The following table covers 9 crystals that contain silicon. The density and volume per atom given there were calculated in VASP with PBEsol. The mean atomic mass in the table is not a result of the calculations. It follows directly from the formula.

```
crystal             density (g/cm³)  mean atomic mass (u)  volume per atom (Å³)
CaSi2 (R-3m)                   2.43                    32                 21.94
SrSi2 (P4_332)                 3.48                    48                 22.85
SiO2 (I4_1/amd)                3.85                    20                  8.64
ZrSi3O8 (Pmm2)                 4.37                    25                  9.60
SiTe2 (CdI2 type)              5.74                    94                 27.31
FeSi (P2_13)                   6.51                    42                 10.70
FeSi (CsCl type)               6.82                    42                 10.22
HfSi3 (Cu3Au type)             7.19                    66                 15.18
WSi (zinc blende)              8.32                   106                 21.15
```

At 27.31 Å³, the volume per atom of SiTe2 is the largest in the table. That of SiO2, at 8.64 Å³, is the smallest. Crystals with a larger volume per atom tend, on the whole, to have a higher mean atomic mass as well. This does not hold for CaSi2 and HfSi3. The volume per atom of CaSi2 is larger, at 21.94 Å³ against 15.18 Å³, but its mean atomic mass is lower, at 32 u against 66 u.